A survey of volume per atom and formation energy in crystals of space group Cm

Listed below are 17 crystals of space group Cm together with their volume per atom and formation energy, as calculated with PBEsol in VASP 6.6.1. Only the mean atomic mass is not a calculated quantity here. It is determined by the chemical formula.

| crystal | mean atomic mass (u) | volume per atom (Å³) | formation energy (eV/atom) |
|---|---|---|---|
| Zn4SnTe4Se | 96.96 | 26.05 | -0.290 |
| YSc3Ga2N6 | 37.27 | 13.39 | -1.327 |
| Cd2Cu4Sn2Te7S | 102.61 | 28.28 | -0.188 |
| Nb2O5 | 37.97 | 12.67 | -2.727 |
| Si2Pb5C3 | 112.82 | 21.34 | 0.828 |
| AlB2AsN2 | 25.26 | 15.38 | -0.658 |
| HfCd2SnO6 | 61.80 | 13.54 | -1.980 |
| In3Au2PdSn6 | 129.76 | 24.87 | -0.117 |
| Si3Ge2SnC2 | 46.53 | 15.90 | 0.287 |
| In5Ag3Au2Sn2 | 127.42 | 21.70 | -0.008 |
| CdPbTe2 | 143.70 | 30.03 | -0.313 |
| Zr2Hf4CN5 | 81.54 | 11.65 | -1.843 |
| Ta2FeBiO8 | 62.89 | 12.69 | -2.224 |
| Ge2Bi2Te3S2 | 112.24 | 28.44 | -0.145 |
| CdSnPbSe3 | 112.54 | 25.74 | -0.469 |
| Cd6TeSe2S3 | 88.02 | 27.36 | -0.541 |
| AlIn6As6P | 85.46 | 26.95 | -0.225 |

The volume per atom and the mean atomic mass broadly go together: where the volume per atom is larger, the mean atomic mass is usually higher as well. A counterexample is provided by Cd2Cu4Sn2Te7S and In3Au2PdSn6. With a volume per atom of 28.28 Å³, Cd2Cu4Sn2Te7S lies above In3Au2PdSn6 at 24.87 Å³, but its mean atomic mass, at 102.61 u, is lower than the 129.76 u found for In3Au2PdSn6. If we separate out the 5 crystals that contain tellurium, their mean volume per atom comes to 28.03 Å³, while the rest average 17.98 Å³.